### Films that contain molybdenum: surface energy, mean nearest-neighbour distance and work function

The table lists the surface energy, mean nearest-neighbour distance and work function of 8 films that contain molybdenum, calculated with PBEsol in GPAW 26.7.0.

```
crystal         crystal structure    film  surface energy (J/m²)  mean nearest-neighbour distance (Å)  work function (eV)
Mo2AsP(100)                Pmn2_1   9.8 Å                  2.031                               2.4213               4.428
WMo(010)                     Cmmm  11.1 Å                  3.334                               2.6608               4.710
TiMo(010)                    Cmmm  13.9 Å                  2.413                               2.6436               4.712
In2WMoAs2(010)               C2/m   8.3 Å                  1.122                               2.6122               4.213
Ti3MoN2(100)                 Imm2   6.2 Å                  2.129                               1.9965               3.699
W3Mo(010)                    Immm   6.7 Å                  3.540                               2.6660               4.889
WMo3(010)                    Immm   4.4 Å                  3.115                               2.5557               4.515
MoSi2(110)                 I4/mmm  11.3 Å                  2.417                               2.5473               4.245
```

Among these crystals, the mean nearest-neighbour distance is largest for W3Mo(010) and smallest for Ti3MoN2(100), at 2.6660 Å and 1.9965 Å respectively. Crystals with a larger mean nearest-neighbour distance tend to have a larger work function as well. In2WMoAs2(010) and Mo2AsP(100) go against this tendency. The mean nearest-neighbour distance of In2WMoAs2(010) is larger (2.6122 Å against 2.4213 Å), while its work function is smaller: 4.213 eV against 4.428 eV.